Computed formation energy and volume per atom across crystals that contain sulfur

This table contains 8 crystals that contain sulfur and their formation energy and volume per atom, each calculated with MACE-MPA-0 in MACE.

| crystal | formation energy (eV/atom) | volume per atom (Å³) |
|---|---|---|
| Zn3CdS4 (Amm2) | -0.75 | 21.64 |
| BaHfS3 (cubic perovskite) | -1.82 | 24.92 |
| CaWS4 (I4_1/a) | -0.90 | 24.40 |
| SrAl2B2S7 (R32) | -0.88 | 26.88 |
| Cu4Hg2GeSnS8 (Amm2) | -0.29 | 21.23 |
| MgSnS2 (Pmmm) | -0.85 | 21.62 |
| MgZnS2 (P3m1) | -1.11 | 21.70 |
| PdPtS2 (Pmmm) | -0.43 | 19.24 |

In most cases, a larger volume per atom goes with a lower formation energy. The tendency does not hold for SrAl2B2S7 and MgZnS2. The volume per atom of SrAl2B2S7 is larger, 26.88 Å³ against 21.70 Å³, but its formation energy, -0.88 eV/atom, is higher than that of MgZnS2, -1.11 eV/atom. The highest formation energy in the table belongs to Cu4Hg2GeSnS8, at -0.29 eV/atom. The lowest formation energy belongs to BaHfS3, at -1.82 eV/atom.